## Calculated mean nearest-neighbour distance and density of crystals of space group I4/mcm

For 18 crystals of space group I4/mcm, the mean nearest-neighbour distance and density were calculated in UPET with PET-OMat-S, and the table collects the results. The mean atomic mass was derived from the formula rather than computed.

| crystal | mean nearest-neighbour distance (Å) | density (g/cm³) | mean atomic mass (u) |
|---|---|---|---|
| Ca5Si3 | 2.93 | 2.2 | 35.6 |
| CaTiO3 | 2.06 | 3.9 | 27.2 |
| ScInO3 | 2.12 | 5.3 | 41.6 |
| Zr2Al | 2.84 | 5.5 | 69.8 |
| Ti2Ni | 2.53 | 5.8 | 51.5 |
| CuAgI2 | 2.97 | 6.5 | 106.3 |
| Nb5Si3 | 2.57 | 7.0 | 68.6 |
| TlS | 2.81 | 7.1 | 118.2 |
| Zr2Ni | 2.72 | 7.2 | 80.4 |
| TlSe | 2.93 | 7.7 | 141.7 |
| PbZrO3 | 2.22 | 8.0 | 69.3 |
| Co2Ni | 2.27 | 8.5 | 58.9 |
| Co2Ag | 2.28 | 8.5 | 75.2 |
| AlPd3 | 2.58 | 9.6 | 86.6 |
| Zr2Ir | 2.82 | 10.1 | 124.9 |
| CuRh2 | 2.43 | 10.8 | 89.8 |
| Hf2Ge | 2.78 | 12.2 | 143.2 |
| Hf2Ni | 2.68 | 12.9 | 138.6 |

Hf2Ni had the highest density, 12.9 g/cm³, and Ca5Si3 the lowest, 2.2 g/cm³. As a tendency, crystals with a higher density also showed a higher mean atomic mass.

This did not hold for Co2Ni and CuAgI2. Co2Ni had a higher density (8.5 g/cm³, against 6.5 g/cm³ for CuAgI2), and yet its mean atomic mass was lower: 58.9 u against 106.3 u. The atoms of CuAgI2 were heavier, yet it was less dense than Co2Ni. The reason was the volume per atom, 27.32 Å³ for CuAgI2 and 11.46 Å³ for Co2Ni. A further exception appeared when CuRh2 was compared with TlSe. Despite the higher density of CuRh2 (10.8 g/cm³, against 7.7 g/cm³ for TlSe), the mean atomic mass of CuRh2 came out lower: 89.8 u for CuRh2 and 141.7 u for TlSe. With a volume per atom of 30.39 Å³ against 13.78 Å³, TlSe ended up less dense than CuRh2 despite its heavier atoms. The series Ti2Ni 5.8 g/cm³, Zr2Ni 7.2 g/cm³, Hf2Ni 12.9 g/cm³ differed in one element only, taken down a group, and the density rose throughout.